# Overview of the maximum gap near the Fermi level and substitution energy of fluorine-doped crystals that contain oxygen

For 7 fluorine-doped crystals that contain oxygen, I calculated the maximum gap near the Fermi level and substitution energy with r2SCAN as implemented in VASP. The results are collected in the following table.

\begin{tabular}{lrrrr}
\hline
crystal & crystal structure & defect & max. gap near the Fermi level (eV) & substitution energy (eV) \\
\hline
TiO2 & P3\_121 & F-doped, cell of 27 atoms & 3.8 & 0.8 \\
MgZnGe2O6 & R3 & F-doped, cell of 40 atoms & 3.4 & 1.6 \\
Na2MoO4 & spinel & F-doped, cell of 28 atoms & 3.1 & 0.6 \\
Mg2SiO4 & P-3m1 & F-doped, cell of 42 atoms & 3.1 & 3.0 \\
BaTiO3 & R3m & F-doped, cell of 35 atoms & 2.3 & -0.7 \\
Na2BiSbO4 & C2 & F-doped, cell of 32 atoms & 1.4 & -0.4 \\
CuPb2TeO6 & I4/m & F-doped, cell of 50 atoms & 0.6 & -1.7 \\
\hline
\end{tabular}

I obtain the highest substitution energy for F-doped Mg2SiO4, with 3.0 eV, and the lowest for F-doped CuPb2TeO6, with -1.7 eV. In general, the maximum gap near the Fermi level is larger where the substitution energy is higher, though not in every case. For F-doped Mg2SiO4 and F-doped TiO2, the trend is reversed: F-doped Mg2SiO4 has the higher substitution energy of the two (3.0 eV and 0.8 eV), but the maximum gap near the Fermi level of F-doped Mg2SiO4 (3.1 eV) is smaller than that of F-doped TiO2 (3.8 eV).

Each defect is neutral. Atoms added or removed are exchanged with the pure elements, and the energies are given on that basis.